For 8 films with (100) faces, the electron affinity, mean nearest-neighbour distance and ionisation energy given here were obtained from PBE calculations carried out with GPAW.

```
crystal           crystal structure    film  electron affinity (eV)  mean nearest-neighbour distance (Å)  ionisation energy (eV)
Ga3SbAs2(100)                 I-4m2   6.3 Å                   4.588                                 2.53                    4.73
Cd2SnF6(100)                 I4/mmm   5.9 Å                   4.112                                 2.32                    5.78
In2AsP(100)                  Pmn2_1   8.6 Å                   4.065                                 2.58                    5.07
In5AsP4(100)                   Imm2   8.5 Å                   4.027                                 2.56                    5.16
AlGa2As3(100)                  Imm2   8.1 Å                   3.989                                 2.47                    5.11
Al2Ga2InSb5(100)               Imm2   8.9 Å                   3.902                                 2.70                    4.69
Ga5Sb2As3(100)                   C2  14.1 Å                   3.706                                 2.56                    4.42
NaAlGe(100)                  P4/nmm   4.2 Å                   3.049                                 2.67                    3.13
```

The ionisation energy ranges from 3.13 eV for NaAlGe(100) up to 5.78 eV for Cd2SnF6(100). In general, a higher ionisation energy goes along with a larger electron affinity in this set. The tendency does not hold for every pair. In5AsP4(100) has the higher ionisation energy (5.16 eV against 4.73 eV for Ga3SbAs2(100)), yet its electron affinity of 4.027 eV is smaller than that of Ga3SbAs2(100), at 4.588 eV. Among the 3 crystals that contain aluminium, the ionisation energy averages 4.31 eV, whereas the others give a mean of 5.03 eV.